This table holds calculated values of the estimated Vickers hardness, elastic constant C33 and longitudinal speed of sound for 8 crystals of two elements, obtained with PET-OMat-S in UPET 0.3.1.

<table>
<tr><th>crystal</th><th>structure</th><th>estimated Vickers hardness (GPa)</th><th>C33 (GPa)</th><th>longitudinal speed of sound (km/s)</th></tr>
<tr><td>SiSn4</td><td>R-3m</td><td>3.47</td><td>79.7</td><td>3.7</td></tr>
<tr><td>Ge4Sn</td><td>I-4m2</td><td>5.07</td><td>81.2</td><td>4.3</td></tr>
<tr><td>SiSn</td><td>P6_3mc</td><td>5.28</td><td>114.2</td><td>4.8</td></tr>
<tr><td>SiGe4</td><td>R-3m</td><td>7.03</td><td>137.8</td><td>5.2</td></tr>
<tr><td>Si7Sn</td><td>P-4m2</td><td>7.46</td><td>128.0</td><td>6.9</td></tr>
<tr><td>Si9Sn</td><td>R3m</td><td>7.83</td><td>168.8</td><td>7.2</td></tr>
<tr><td>InN</td><td>wurtzite</td><td>8.40</td><td>198.6</td><td>5.4</td></tr>
<tr><td>Si7Ge3</td><td>R3m</td><td>8.56</td><td>169.5</td><td>6.9</td></tr>
</table>

Where the elastic constant C33 is higher, the estimated Vickers hardness is mostly higher too. Compared with Si7Sn, SiGe4 has a higher elastic constant C33, 137.8 GPa against 128.0 GPa, but an estimated Vickers hardness that is lower, 7.03 GPa against 7.46 GPa. Averaged over the 5 crystals that contain tin, the estimated Vickers hardness is 5.82 GPa, compared with 8.00 GPa for the rest.